Lattice parameter c and mean nearest-neighbour distance for crystals of space group P6_3/m that contain tellurium

This table holds calculated lattice parameter c and mean nearest-neighbour distance for 9 crystals of space group P6_3/m that contain tellurium. The method is PBEsol, and the program is VASP. Unlike the other columns, mean atomic mass is taken from the formula rather than calculated.

| crystal | c (Å) | mean atomic mass (u) | mean nearest-neighbour distance (Å) |
|---|---|---|---|
| TlMo3Te3 | 4.56 | 125.00 | 2.84 |
| InMo3Te3 | 4.56 | 112.21 | 2.83 |
| Ta3Te4 | 3.56 | 150.46 | 2.79 |
| Nb3Te4 | 3.59 | 112.73 | 2.78 |
| TlFe3Te3 | 4.15 | 107.82 | 2.67 |
| Cr3TlTe3 | 4.18 | 106.17 | 2.66 |
| TlNi3Te3 | 4.12 | 109.04 | 2.64 |
| V3Te4 | 3.49 | 94.75 | 2.64 |
| Mn3TlTe3 | 4.17 | 107.43 | 2.63 |

As mean atomic mass rises, mean nearest-neighbour distance mostly rises too. Compare TlNi3Te3 with Cr3TlTe3. With 109.04 u, TlNi3Te3 has the higher mean atomic mass (against 106.17 u), yet its mean nearest-neighbour distance of 2.64 Å is smaller than the 2.66 Å of Cr3TlTe3.